### Computed maximum atomic spin moment and maximum gap near the Fermi level for point defects in crystals that contain nitrogen

We calculated the maximum atomic spin moment and maximum gap near the Fermi level of 7 point defects in crystals that contain nitrogen with LAK as implemented in VASP 6.6.1, and the table that follows reports the values obtained. All calculations start from crystal structures that had been relaxed beforehand with PBEsol.

| crystal | crystal structure | defect | max. spin moment of an atom (μB) | max. gap near the Fermi level (eV) |
|---|---|---|---|---|
| Si2N2O | Cmc2_1 | Sb-doped, cell of 30 atoms | 0.2 | 1.92 |
| AlB5N6 | R3 | Si-doped, cell of 48 atoms | 0.3 | 2.66 |
| SiGeN2O | P2_1 | 16.7% B | 0.3 | 4.08 |
| Si5GeN8 | I-4 | N interstitial, cell of 29 atoms | 0.4 | 2.04 |
| BN | Cmc2_1 | B interstitial, +1.6% biaxial strain in the (11-20) plane, cell of 33 atoms | 0.4 | 1.75 |
| Ga2InN3 | I-4m2 | In vacancy, cell of 29 atoms | 0.5 | 0.53 |
| Si2Ge3SnN8 | Pm | Ge vacancy (site 2 of 3), cell of 27 atoms | 0.7 | 1.14 |

At the upper end of the maximum atomic spin moment values stands the Ge vacancy in Si2Ge3SnN8 with 0.7 μB, and at the lower end stands Sb-doped Si2N2O with 0.2 μB. A general tendency emerges from the data, in that a smaller maximum atomic spin moment is usually found in crystals with a larger maximum gap near the Fermi level. An exception to the trend appears when Si-doped AlB5N6 is compared with Sb-doped Si2N2O. The maximum gap near the Fermi level of Si-doped AlB5N6, 2.66 eV, is larger than that of Sb-doped Si2N2O, 1.92 eV, and still its maximum atomic spin moment is larger, 0.3 μB against 0.2 μB.